Calculated electronic permittivity, static permittivity and formation energy of crystals of two elements

Below are calculated values of electronic permittivity, static permittivity and formation energy for 9 crystals of two elements. The calculations used PBE+D3(BJ) in Quantum ESPRESSO.

```json
[
  {"crystal": "AlAs", "structure": "zinc blende", "electronic relative permittivity": 9.38, "static relative permittivity": 11.3, "formation energy (eV/atom)": -0.4190},
  {"crystal": "SbI3", "structure": "P-31m", "electronic relative permittivity": 7.72, "static relative permittivity": 18.1, "formation energy (eV/atom)": -0.6681},
  {"crystal": "SbI3", "structure": "R-3", "electronic relative permittivity": 7.58, "static relative permittivity": 16.2, "formation energy (eV/atom)": -0.6861},
  {"crystal": "BiI3", "structure": "R-3", "electronic relative permittivity": 6.81, "static relative permittivity": 13.2, "formation energy (eV/atom)": -0.8052},
  {"crystal": "CdI2", "structure": "P6_3mc", "electronic relative permittivity": 5.48, "static relative permittivity": 11.1, "formation energy (eV/atom)": -0.8808},
  {"crystal": "SnO2", "structure": "CdI2 type", "electronic relative permittivity": 4.03, "static relative permittivity": 8.5, "formation energy (eV/atom)": -1.4864},
  {"crystal": "CdF2", "structure": "fluorite", "electronic relative permittivity": 2.85, "static relative permittivity": 8.8, "formation energy (eV/atom)": -2.1851},
  {"crystal": "H2O", "structure": "I4_1/amd", "electronic relative permittivity": 2.45, "static relative permittivity": 4.5, "formation energy (eV/atom)": -1.0370},
  {"crystal": "CaF2", "structure": "fluorite", "electronic relative permittivity": 2.27, "static relative permittivity": 8.1, "formation energy (eV/atom)": -4.0048}
]
```

The formation energy is highest for AlAs, with -0.4190 eV/atom. It is lowest for CaF2, with -4.0048 eV/atom. Where the electronic permittivity is higher, the formation energy is mostly higher too.

SnO2 has a higher electronic permittivity than H2O, at 4.03 against 2.45. Yet its formation energy is lower, at -1.4864 eV/atom against -1.0370 eV/atom. Split the table into the 4 crystals that contain iodine and the rest. The mean formation energy is -0.7601 eV/atom for the first group and -1.8265 eV/atom for the second.